# Films with (10-10) faces, calculated work function and density of states near the Fermi level

Calculated values of work function and density of states near the Fermi level are given below for 6 films with (10-10) faces. All calculations used revPBE and were run in SIESTA. The geometries used here are those obtained from an earlier relaxation with PBEsol.

| crystal | crystal structure | film | work function (eV) | DOS within 0.2 eV of the Fermi level (states/eV per atom) |
|---|---|---|---|---|
| AlCo(10-10) | R-3m | 4.6 Å | 3.98 | 0.683 |
| AlCu(10-10) | R-3m | 4.0 Å | 4.16 | 0.453 |
| HfTa2C3(10-10) | P-3m1 | 5.5 Å | 4.06 | 0.506 |
| Pd2Si(10-10) | P-62m | 5.6 Å | 4.45 | 0.303 |
| Al2CuIr(10-10) | P6_3mc | 3.6 Å | 4.10 | 0.497 |
| Ti3CN2(10-10) | P-3m1 | 5.2 Å | 3.36 | 0.471 |

There is a general tendency for the work function to be smaller where the density of states near the Fermi level is higher. Compare HfTa2C3(10-10) with Ti3CN2(10-10): density of states near the Fermi level 0.506 states/eV per atom against 0.471 states/eV per atom, work function 4.06 eV against 3.36 eV. Here the higher density of states near the Fermi level comes with a larger work function, contrary to the tendency. Of the crystals listed, Pd2Si(10-10) has the largest work function (4.45 eV) and Ti3CN2(10-10) the smallest (3.36 eV).